Point defects in crystals that contain nitrogen: calculated change in volume per atom and distance to the site's neighbours

Below are 9 point defects in crystals that contain nitrogen. For each one, MACE calculations at the MACE-MPA-0+D3(BJ) level give the change in volume per atom and distance to the site's neighbours shown.

\begin{tabular}{lrrrr}
\hline
crystal & crystal structure & defect & change in volume (\%) & mean distance to neighbours (Å) \\
\hline
Sc5InN6 & P2/m & S-doped, cell of 24 atoms & 4.134 & 2.4123 \\
AlIn2N3 & P3m1 & 16.7\% C & 3.300 & 2.1081 \\
Sc3In2N5 & C2/m & 20\% C & 2.358 & 2.2849 \\
AlN & wurtzite & 6.25\% C & 0.589 & 1.9045 \\
GaIn2N3 & P3m1 & 6.25\% Cd & 0.454 & 2.2193 \\
Ga2InN3 & I-4m2 & 6.67\% C, +2\% biaxial strain in the (001) plane & 0.376 & 1.9706 \\
Al3BN4 & Cmc2\_1 & Fe-doped, cell of 48 atoms & 0.041 & 1.9560 \\
GaN & wurtzite & 5.56\% Si & -1.381 & 1.7872 \\
ScAlN2 & P3m1 & 25\% Si & -1.651 & 1.8112 \\
\hline
\end{tabular}

As the change in volume per atom rises, the distance to the site's neighbours tends to rise too. AlN with 6.25% C and Ga2InN3 with 6.67% C go against the tendency. The change in volume per atom of AlN with 6.25% C is larger (0.589 %, compared with 0.376 %), and still its distance to the site's neighbours is smaller: 1.9045 Å compared with 1.9706 Å. The change in volume per atom ranges from -1.651 % for ScAlN2 with 25% Si up to 4.134 % for S-doped Sc5InN6. The 5 crystals that contain indium have a mean change in volume per atom of 2.124 %. The others average -0.601 %.